Listed below are 9 crystals that contain zinc together with their density of states near the Fermi level and net spin moment per atom, as obtained from calculations with PW91 in FLEUR. Structural relaxation had been performed separately, with PBEsol, before the values reported here were computed. The mean atomic mass in the table is not a calculated result but follows directly from the chemical formula.

| crystal | structure | DOS within 0.2 eV of the Fermi level (states/eV per atom) | mean atomic mass (u) | net moment per atom (μB) |
|---|---|---|---|---|
| Mn3ZnO4 | R-3m | 0.4 | 37 | 1.768 |
| Mn2ZnAl | P4/mmm | 0.7 | 51 | 1.252 |
| Mn3ZnC | Pm-3m | 1.0 | 48 | 1.134 |
| ZnFe3C | Pm-3m | 0.7 | 49 | 0.806 |
| Mn3ZnN | Pm-3m | 0.8 | 49 | 0.756 |
| MnZn3 | Cmmm | 0.6 | 63 | 0.647 |
| ZnCo3NiCu3 | P-6m2 | 0.8 | 61 | 0.611 |
| ZnCo2Sn | P4/mmm | 0.6 | 75 | 0.113 |
| ZnCo3C | Pm-3m | 1.0 | 51 | 0.000 |

The net spin moment per atom ranges from 0.000 μB for ZnCo3C to 1.768 μB for Mn3ZnO4. Crystals with a higher mean atomic mass tend to have a smaller net spin moment per atom, although the relation is not strict.

Against this tendency, MnZn3 has a higher mean atomic mass than ZnCo3C (63 u and 51 u) but a larger net spin moment per atom (0.647 μB and 0.000 μB). For the rest of the table the mean net spin moment per atom is 1.060 μB, whereas for the 3 crystals that contain cobalt it is 0.241 μB.